## Crystals of space group P4/mmm compared by density and volume per atom

Here we turn to 12 crystals of space group P4/mmm. Their density and volume per atom, as calculated with r2SCAN in GPAW, are listed in the table that follows. The mean atomic mass listed in the table follows from the formula of each crystal and does not depend on the calculations.

```
crystal,density (g/cm³),volume per atom (Å³),mean atomic mass (u)
CaNiO2,4.8,11.3,32.69
Al5AgWMo,7.1,15.4,65.32
CdSnS2,5.5,22.2,73.81
K2PdBr4,3.5,34.0,72.03
NiIrSi4,7.1,14.2,60.54
MnAlCo2,7.2,11.4,49.95
YMg2SbC,4.6,19.6,54.26
Sc2AsP,4.1,19.7,48.95
K2ZrWO6,5.6,13.2,44.93
BaSr2Zr3O9,5.6,14.4,48.68
CdPd,10.7,16.9,109.41
CsPbBrCl2,4.3,38.2,98.18
```

We can see a general tendency here: where the mean atomic mass is higher, the volume per atom is mostly larger as well. The tendency does not hold for Al5AgWMo and Sc2AsP. With a higher mean atomic mass (65.32 u against 48.95 u), Al5AgWMo still has a smaller volume per atom (15.4 Å³ against 19.7 Å³). The volume per atom ranges from 11.3 Å³ for CaNiO2 up to 38.2 Å³ for CsPbBrCl2. Calculations of this type leave open whether all the crystals listed can be made, and some of them have so far existed only on paper.